### Survey of crystals of space group P-62m with respect to density, density of states near the Fermi level and mean nearest-neighbour distance

The table below lists the density, density of states near the Fermi level and mean nearest-neighbour distance of 14 crystals of space group P-62m, calculated with r2SCAN in VASP 6.6.1. The mean atomic mass requires no calculation of the crystal, as it is fixed by the chemical formula.

```
crystal,mean atomic mass (u),density (g/cm³),DOS within 0.2 eV of the Fermi level (states/eV per atom),mean nearest-neighbour distance (Å)
Ta2NbN3,82.8,12.047,0.1,2.0918
Pd2Si,80.3,9.420,0.2,2.4625
MgGaAu,97.0,9.135,0.3,2.7108
Cu2Ge,66.6,7.978,0.3,2.4492
HfGaNi,102.3,11.263,0.3,2.5488
ZrGaNi,73.2,7.825,0.3,2.5709
HfAlNi,88.1,9.521,0.4,2.5479
TiGaNi,58.8,7.151,0.6,2.4819
TaC,96.5,13.174,0.6,2.1643
Ni2P,49.5,7.548,0.6,2.2398
ZrRuP,74.4,8.116,0.6,2.5453
Ti3Co3Si2Pb,64.9,7.513,0.7,2.3819
Lu3Sc5Te,97.5,6.218,1.0,3.1109
Ti5V,48.4,4.819,1.4,2.8051
```

In general, the density of states near the Fermi level is lower where the density is higher, with some exceptions. One departure from the trend concerns TaC and MgGaAu. With a density of 13.174 g/cm³, TaC lies above MgGaAu at 9.135 g/cm³, but its density of states near the Fermi level, 0.6 states/eV per atom, is higher than that of MgGaAu, 0.3 states/eV per atom. The mean density is 6.494 g/cm³ for the 3 crystals that contain titanium and 9.295 g/cm³ for all other crystals in the table. Of the crystals in the table, TaC has the highest density at 13.174 g/cm³, and Ti5V the lowest at 4.819 g/cm³.